This table gives 13 crystals of space group I4mm and their minimum direct gap, volume per atom and density. All values come from PBEsol calculations run in GPAW.

```
crystal,minimum direct gap (eV),volume per atom (Å³),density (g/cm³)
ZrMoO5,0.8,19.1,3.311
TiWO5,0.7,17.3,4.268
NaLaTiO4,2.2,12.8,5.087
Sr3NbAlO7,0.6,13.0,5.266
BaSrTi2O6,1.8,12.3,5.622
YScInN3,0.6,12.7,6.328
SrTi2PbO6,2.1,12.1,6.666
BaBiBrO2,2.3,22.1,6.873
BaTi2PbO6,2.1,12.7,7.028
ZrSnPb2O6,2.6,14.0,8.568
ZrHfPb2O6,2.5,14.3,9.086
HfTiPb2O6,2.6,13.2,9.270
HfSnPb2O6,2.6,13.9,9.646
```

The table shows a tendency. The higher the density, the larger the minimum direct gap, in most cases. YScInN3 and NaLaTiO4 are an exception. YScInN3 has the higher density (6.328 g/cm³ against 5.087 g/cm³). Yet its minimum direct gap is smaller, at 0.6 eV against 2.2 eV.